The table lists the maximum atomic orbital moment and net spin moment per atom of 13 crystals of three elements, calculated with PBEsol+SOC in VASP 6.6.1. Structure relaxation had been done separately with r2SCAN. The mean atomic mass is given by the composition and needs no calculation.

```
crystal,structure,max. orbital moment of an atom (μB),mean atomic mass (u),net moment per atom (μB)
Ti2Al5Ag,Amm2,0.00,42.31,0.01
Cr5AlSi4,P4/mmm,0.01,39.93,0.75
Ga4Co3Ir,Im-3m,0.01,80.99,0.07
MnAlCo2,Heusler,0.01,49.95,1.01
Sr2MnO3,Immm,0.02,46.36,0.57
RbCr5S8,C2/m,0.02,42.99,1.07
HfVO4,P-42_1m,0.03,48.90,0.17
Sr2VO4,I4/mmm,0.03,41.45,0.12
SrMnO2,P4/mmm,0.03,43.64,0.00
LiNiO2,R-3m,0.06,24.41,0.25
MnCo5Ni2,I4/mmm,0.08,58.37,1.54
CoNiS2,R-3m,0.12,45.44,0.17
CoPtBr6,R-3,0.14,91.68,0.37
```

- CoPtBr6 has the largest maximum atomic orbital moment in the set, 0.14 μB, while Ti2Al5Ag has the smallest maximum atomic orbital moment, 0.00 μB.
- The table shows no clear relation between the mean atomic mass and the maximum atomic orbital moment.
- Crystals that contain nickel, 3 in number, have a mean maximum atomic orbital moment of 0.09 μB, while the rest average 0.03 μB.